## Bulk modulus, shear modulus and density for a set of crystals that contain tantalum

We report calculated bulk modulus, shear modulus and density for 10 crystals that contain tantalum. Calculations used MACE-MPA-0 in MACE.

```
crystal             bulk modulus (GPa)  shear modulus (GPa)  density (g/cm³)
TaCrWC (P3m1)                   206.98                   70            13.40
La2YTaO7 (Cmmm)                 139.74                   72             6.63
Na2TaBiO6 (P4/mmm)              136.64                   80             6.47
LuTaO4 (Cmmm)                   181.74                   84             8.97
TiTaMo10 (I4/mmm)               284.90                  103            10.33
Ta2NbAl9 (C2/m)                 161.18                  117             6.30
TaW5 (Cmmm)                     347.93                  133            18.58
TaMoN2 (Pmm2)                   418.02                  158            12.08
Ta2NbN3 (R32)                   407.25                  172            12.60
Ta2WB6 (R-3m)                   253.67                  186            12.35
```

- A higher density is mostly accompanied by a higher bulk modulus.
- For TaCrWC and TaMoN2 the trend does not hold: TaCrWC has the higher density (13.40 g/cm³, 12.08 g/cm³ for TaMoN2), and its bulk modulus of 206.98 GPa is lower than the 418.02 GPa of TaMoN2.
- The bulk modulus averages 152.71 GPa over the 3 entries that contain oxygen and 297.13 GPa over all other entries.
- The bulk modulus ranges from 136.64 GPa for Na2TaBiO6 to 418.02 GPa for TaMoN2.

Whether each of these crystals can be made is not addressed by calculations of this kind, and some exist only in computation.